Table of maximum zone-centre phonon frequency without LO shift, density and minimum optical phonon frequency, calculated with optB88-vdW in SIESTA, covering 9 crystals that contain molybdenum.

| crystal | max. phonon at Γ, no LO shift (cm⁻¹) | density (g/cm³) | min. optical phonon at Γ (cm⁻¹) |
|---|---|---|---|
| MoSnS4 (P2/m) | 335.65 | 4.481 | -69.2 |
| MoSeS (P3m1) | 366.12 | 5.812 | 139.9 |
| TaMoS4 (P-6m2) | 433.76 | 5.873 | 26.8 |
| MoSi2 (I4/mmm) | 413.29 | 6.038 | 259.9 |
| MoTeS (R3m) | 395.92 | 6.452 | 153.9 |
| CoMoSi (half-Heusler) | 314.82 | 7.062 | 271.4 |
| RuMoSi (half-Heusler) | 306.99 | 7.555 | 224.3 |
| MoB (Cmcm) | 657.86 | 8.434 | 186.0 |
| IrMoSi (half-Heusler) | 274.03 | 10.372 | 238.4 |

Most crystals with a higher minimum optical phonon frequency have a higher density too, but the trend is not strict. Compare MoSi2 with MoB: MoSi2 has the higher minimum optical phonon frequency (259.9 cm⁻¹ against 186.0 cm⁻¹) but the lower density (6.038 g/cm³ against 8.434 g/cm³). The highest density in the table is that of IrMoSi (10.372 g/cm³), the lowest that of MoSnS4 (4.481 g/cm³). The table gives imaginary frequencies as negative numbers. A structure with such a mode is not stable in this form.